## Table of minimum direct gap and electron affinity for films with (10-10) faces

The table below lists the minimum direct gap and electron affinity of 17 films with (10-10) faces. All values were calculated with HSE06@PBE in GPAW 26.7.0. The crystal structures used here had been relaxed beforehand with PBEsol.

```
crystal               crystal structure                     film  minimum direct gap (eV)  electron affinity (eV)
LiAuF6(10-10)                       R-3                    5.8 Å                     2.88                   6.895
CdS(10-10)                    NiAs type                    9.9 Å                     1.42                   4.820
GaInS3(10-10)                       R32                    7.3 Å                     2.45                   4.662
LiGaS2(10-10)                     P-3m1                    9.2 Å                     2.58                   4.385
SiO2(10-10)                      P3_221                   11.4 Å                     4.50                   4.225
Al3In3SbAs3P2(10-10)               P31m                    6.2 Å                     1.84                   4.193
Zn2CdSe3(10-10)                  P6_3mc                   10.6 Å                     2.25                   3.898
GaSb(10-10)                    wurtzite                   11.2 Å                     1.22                   3.799
ZnS(10-10)                       P6_3mc                   10.9 Å                     2.14                   3.733
GaN(10-10)                            –  14 Å, Ga at the surface                     2.90                   3.651
Al6SbAs5(10-10)                    P31m                   12.2 Å                     2.09                   3.619
AlAs(10-10)                    wurtzite                    6.9 Å                     2.43                   3.550
ZnSe(10-10)                    wurtzite                    6.9 Å                     2.86                   3.477
ZnTe(10-10)                    wurtzite                    7.4 Å                     2.62                   3.041
KTlCl2(10-10)                     P-3m1                    7.5 Å                     4.68                   2.150
SiC(10-10)                       P6_3mc         10.7 Å, H-capped                     3.57                   2.028
CaLiP(10-10)                      P-62m                   18.0 Å                     1.62                   1.684
```

The largest electron affinity in the table belongs to LiAuF6(10-10), with 6.895 eV, and the smallest electron affinity to CaLiP(10-10), with 1.684 eV. We find no clear connection between the minimum direct gap and the electron affinity for these crystals. Although the minimum direct gap of LiAuF6(10-10) (2.88 eV) is close to that of GaN(10-10) (2.90 eV), the two differ clearly in electron affinity, with 6.895 eV and 3.651 eV.